# Surface energy and mean nearest-neighbour distance for a set of films with (010) faces that contain oxygen

Listed here are the surface energy and mean nearest-neighbour distance of 11 films with (010) faces that contain oxygen. All values were obtained from PET-OMat-S calculations run in UPET.

| crystal | crystal structure | film | surface energy (J/m²) | mean nearest-neighbour distance (Å) |
|---|---|---|---|---|
| Si2N2O(010) | Cmc2_1 | 8.3 Å | 2.06 | 1.65 |
| CaV2O6(010) | C2/m | 5.5 Å | 0.35 | 1.78 |
| Ge2N2O(010) | Cmc2_1 | 11.6 Å | 1.46 | 1.79 |
| Li2CrO3(010) | Cc | 8.4 Å | 0.83 | 1.83 |
| ZrTiO4(010) | P2_1/m | 5.4 Å | 0.87 | 1.87 |
| Ta2O5(010) | Cmmm | 13.0 Å | 0.63 | 1.94 |
| GeSnO4(010) | Cmmm | 13.1 Å | 0.94 | 1.96 |
| TaVO4(010) | Cmmm | 6.7 Å | 0.47 | 1.96 |
| YTaO4(010) | P2/c | 10.8 Å | 0.59 | 1.97 |
| CrPbO4(010) | Cmmm | 13.4 Å | 0.43 | 1.99 |
| HfO2(010) | P2_1/c | 10.4 Å | 2.44 | 2.04 |

In this set of crystals, mean nearest-neighbour distance and surface energy do not appear to be related in any clear way. The 3 crystals that contain tantalum have a mean surface energy of 0.56 J/m². For the remaining crystals it is 1.17 J/m².